The table lists density and volume per atom for 10 crystals of two elements, calculated with PET-OMat-S in UPET. The mean atomic mass needs no calculation, since the formula already fixes it.

```
crystal	structure	density (g/cm³)	volume per atom (Å³)	mean atomic mass (u)
Be12Ni	I4/mmm	2.608	8.17	13
TiO	P-62m	5.051	10.50	32
W6C5	C2/m	15.898	11.04	106
CoIr2	CdI2 type	18.234	13.46	148
AlPd	CsCl type	7.609	14.56	67
TiSe	WC type	6.096	17.28	63
Tl4C3	R-3m	10.164	19.92	122
AlAs	zinc blende	3.592	23.56	51
In7Ag	P-6m2	7.183	26.34	114
BaPb2	Pnma	7.725	39.53	184
```

For the density, the two ends of the table are Be12Ni at 2.608 g/cm³ and CoIr2 at 18.234 g/cm³. In most pairs, the crystal with the higher density also has the higher mean atomic mass. An exception appears with W6C5 (density 15.898 g/cm³, mean atomic mass 106 u) and BaPb2 (density 7.725 g/cm³, mean atomic mass 184 u): the crystal with the higher density, W6C5, has the lower mean atomic mass. Although the atoms of BaPb2 are heavier, it is the less dense of the two, because its volume per atom is 39.53 Å³ compared with 11.04 Å³ for W6C5. With a density of 7.609 g/cm³ for AlPd and 7.725 g/cm³ for BaPb2, the two are close in density. Their mean atomic masses, 67 u and 184 u, are clearly apart.